## Computed values of elastic constant C12, elastic constant C44 and density of states near the Fermi level for crystals of three elements

The following table contains the elastic constant C12, elastic constant C44 and density of states near the Fermi level of 13 crystals of three elements. All values are calculated, using HSE06 in the unnamed plane-wave code.

| crystal | structure | C12 (GPa) | C44 (GPa) | DOS within 0.2 eV of the Fermi level (states/eV per atom) |
|---|---|---|---|---|
| Y3MgN | Pm-3m | 54.2 | 62.4 | 0.908 |
| La3ScO | Pm-3m | 40.9 | 36.7 | 0.752 |
| AlRu3Mo2 | P4/mmm | 169.1 | 172.8 | 0.696 |
| LaZnSi | P6_3/mmc | 40.4 | 62.7 | 0.535 |
| Ta2AlRu3 | P4/mmm | 205.2 | 116.4 | 0.516 |
| NbAlCu2 | P4/mmm | 119.6 | 118.8 | 0.441 |
| Al3Co4Si | R3 | 125.5 | 110.2 | 0.402 |
| ZrCoGe2 | P4/nmm | 93.6 | 109.6 | 0.310 |
| CoPtSi | half-Heusler | 134.7 | 65.3 | 0.302 |
| Nb6CN2 | P-31m | 191.6 | 147.1 | 0.273 |
| ZrHf3N4 | P4/mmm | 249.3 | 131.0 | 0.262 |
| Al4GaIr5 | P4/mmm | 177.2 | 132.1 | 0.170 |
| Hf3C2N | I4/mmm | 133.1 | 202.8 | 0.158 |

In most cases, a crystal with a higher elastic constant C12 also has a higher elastic constant C44. Comparing Ta2AlRu3 with Hf3C2N gives a counterexample. The elastic constant C12 is higher for Ta2AlRu3 (205.2 GPa against 133.1 GPa), while the elastic constant C44 is lower (116.4 GPa against 202.8 GPa). Hf3C2N shows the highest elastic constant C44, 202.8 GPa, whereas La3ScO shows the lowest, 36.7 GPa. Although the elastic constant C12 is almost identical for CoPtSi and Hf3C2N, at 134.7 GPa and 133.1 GPa, their elastic constant C44 differs markedly: 65.3 GPa against 202.8 GPa.